## Data: band gap and minimum optical phonon frequency of crystals of space group Imm2 that contain arsenic

Calculated band gap and minimum optical phonon frequency of 17 crystals of space group Imm2 that contain arsenic are given below. Method: r2SCAN. Program: unnamed code.

```
crystal     band gap (eV)  min. optical phonon at Γ (cm⁻¹)
Ga2In3As5           0.249                            49.85
In5As4P             0.244                            46.67
GaIn2As3            0.235                            55.67
Ga5Sb2As3           0.274                            53.84
Ga5SbAs4            0.517                            57.73
Al2GaB2As5          0.669                            72.59
Al2Ga3As5           1.545                            68.91
In5Sb3As2           0.000                            38.49
Al5Sb3As2           1.277                            61.34
Al2GaAs3            1.797                            90.46
In5Sb2As3           0.000                            38.06
Al5Sb2As3           1.056                            63.42
Ga2InSbAs2          0.000                            45.95
AlGa2AsP2           1.818                           103.80
In3Sb2As            0.000                            43.31
AlGa2SbAs2          0.871                            66.88
In5AsP4             0.790                            51.42
```

The series Al5Sb2As3 1.056 eV, Ga5Sb2As3 0.274 eV, In5Sb2As3 0.000 eV replaces one element by the next below it in its group. The band gap falls at each step. Crystals with a higher minimum optical phonon frequency mostly have a larger band gap as well.

One exception: Al2GaB2As5, with minimum optical phonon frequency 72.59 cm⁻¹, has a band gap of 0.669 eV, while Al5Sb3As2, with minimum optical phonon frequency 61.34 cm⁻¹, has 1.277 eV. So Al2GaB2As5 has the higher minimum optical phonon frequency but its band gap is smaller. Compared with Ga2In3As5, GaIn2As3 too has the higher minimum optical phonon frequency (55.67 cm⁻¹ against 49.85 cm⁻¹) but a band gap that is smaller (0.235 eV against 0.249 eV). Mean band gap: 1.290 eV for the 7 crystals that contain aluminium, 0.231 eV for the rest.